Calculated values of density, formation energy and mean nearest-neighbour distance are tabulated for 7 crystals that contain copper. The method is BEEF-vdW and the program VASP. The mean atomic mass column is obtained from the formula, not from the calculations.

| crystal | structure | density (g/cm³) | formation energy (eV/atom) | mean atomic mass (u) | mean nearest-neighbour distance (Å) |
|---|---|---|---|---|---|
| Al4Cu2AsPSe4 | C222 | 4.0 | -0.60 | 55 | 2.429 |
| InCuSeS | Pm | 5.0 | -0.48 | 72 | 2.423 |
| Ga2CuAgTe2Se2 | C2 | 5.4 | -0.35 | 91 | 2.561 |
| ZrCdCu2Te4 | Aem2 | 5.5 | -0.29 | 105 | 2.667 |
| Al4CuIr | P4/mmm | 6.0 | -0.41 | 61 | 2.540 |
| Nb3Co2Cu | P4/mmm | 8.7 | 0.01 | 77 | 2.684 |
| Cu2Ir | CdI2 type | 13.3 | 0.06 | 106 | 2.603 |

The mean nearest-neighbour distance ranges from 2.423 Å for InCuSeS to 2.684 Å for Nb3Co2Cu. On the whole, the mean nearest-neighbour distance is larger where the formation energy is higher. InCuSeS and Al4Cu2AsPSe4 go against this: InCuSeS has the higher formation energy (-0.48 eV/atom against -0.60 eV/atom), yet its mean nearest-neighbour distance is smaller (2.423 Å against 2.429 Å).